Ionisation energy, band gap, effective electron mass and layer spacing for a set of sheets that contain selenium

The table lists the ionisation energy, band gap, effective electron mass and layer spacing of 6 sheets that contain selenium, calculated with r2SCAN+D3(BJ) in the unnamed code.

| crystal | form | ionisation energy (eV) | band gap (eV) | electron mass (mₑ) | layer spacing (Å) |
|---|---|---|---|---|---|
| Zr2HfSe6 | 4 layers | 5.918 | 0.742 | 0.4 | 6.193 |
| Al2Se5 | 2 layers | 5.578 | 1.687 | 0.3 | 6.326 |
| Nb2SeS3Br4 | 2 layers | 5.771 | 1.555 | 1.0 | 6.497 |
| ScSiSe3 | 2 layers | 6.436 | 1.562 | 0.6 | 6.662 |
| In2Se3 | 2 layers | 5.676 | 1.268 | 0.2 | 7.095 |
| Sb4Se3S3 | 3 layers | 5.412 | 0.495 | 0.2 | 9.719 |

ScSiSe3 shows the highest ionisation energy, 6.436 eV. At the other end, Sb4Se3S3 has the lowest ionisation energy, 5.412 eV. There is a tendency for the ionisation energy to be higher where the effective electron mass is larger. A departure from this pattern appears for Al2Se5 and In2Se3. The effective electron mass is larger for Al2Se5 (0.3 mₑ) than for In2Se3 (0.2 mₑ), yet the ionisation energy is lower for Al2Se5 (5.578 eV) than for In2Se3 (5.676 eV).